We compute the density, band gap and maximum zone-centre phonon frequency without LO shift of 10 crystals that contain mercury with r2SCAN, using the unnamed plane-wave code, and collect the results in the table below. These results say nothing about whether all the crystals can be made, and several of them are so far only hypothetical.

\begin{tabular}{lrrrr}
\hline
crystal & structure & density (g/cm³) & band gap (eV) & max. phonon at Γ, no LO shift (cm⁻¹) \\
\hline
Cd4HgTe3Se2 & R3m & 6.05 & 0.3 & 184 \\
AlAgHg2Se4 & I-42m & 6.55 & 0.4 & 342 \\
HgCdSe2 & Pmn2\_1 & 6.70 & 0.2 & 184 \\
Cd3HgTe2Se2 & P3m1 & 6.16 & 0.2 & 186 \\
GaCuHg2Se4 & I-4 & 6.96 & 0.0 & 239 \\
Mg3HgTe4 & P-43m & 4.76 & 1.6 & 266 \\
Hg6Te3Se2S & P3m1 & 7.70 & 0.0 & 238 \\
Mg2HgSeS2 & Cm & 4.37 & 2.0 & 352 \\
Mg3Zn2Hg3Se8 & Cmm2 & 5.63 & 1.0 & 307 \\
BaHgS2 & R-3m & 4.28 & 2.7 & 370 \\
\hline
\end{tabular}

A higher maximum zone-centre phonon frequency without LO shift mostly goes with a larger band gap in this set. One exception is GaCuHg2Se4: its maximum zone-centre phonon frequency without LO shift is higher than that of Cd4HgTe3Se2 (239 cm⁻¹ against 184 cm⁻¹), yet its band gap is smaller (0.0 eV against 0.3 eV). The 3 crystals that contain cadmium have a mean maximum zone-centre phonon frequency without LO shift of 185 cm⁻¹, and the remaining ones a mean maximum zone-centre phonon frequency without LO shift of 302 cm⁻¹.